**Mean nearest-neighbour distance and band gap of crystals of space group P2, calculated values**

Here are the mean nearest-neighbour distance and band gap of 11 crystals of space group P2. None of these values is taken from experiment: each comes from my own PBEsol calculation in VASP. I cannot tell from these calculations whether every crystal here can actually be made. Some of them are known only on paper.

| crystal | mean nearest-neighbour distance (Å) | band gap (eV) |
|---|---|---|
| AuPdSn6Bi2 | 2.825 | 0.000 |
| In7Cu2Ag2Au | 2.775 | 0.000 |
| ZrWSi4 | 2.561 | 0.000 |
| HfTiMoSi6 | 2.548 | 0.000 |
| ZrVMoSi6 | 2.519 | 0.000 |
| ZrHfCo3NiSi4 | 2.345 | 0.000 |
| ZrHfTiSnO8 | 2.000 | 3.221 |
| HfSi2GeO8 | 1.819 | 3.675 |
| ZrHfSiO6 | 1.767 | 4.720 |
| HfSiO4 | 1.709 | 4.733 |
| SiGeCO6 | 1.495 | 4.372 |

Crystals with a larger mean nearest-neighbour distance mostly have a smaller band gap. I note an exception in ZrHfSiO6 and SiGeCO6: ZrHfSiO6 has the larger mean nearest-neighbour distance (1.767 Å, against 1.495 Å for SiGeCO6), while its band gap of 4.720 eV is larger than the 4.372 eV of SiGeCO6. The mean nearest-neighbour distance ranges from 1.495 Å for SiGeCO6 up to 2.825 Å for AuPdSn6Bi2.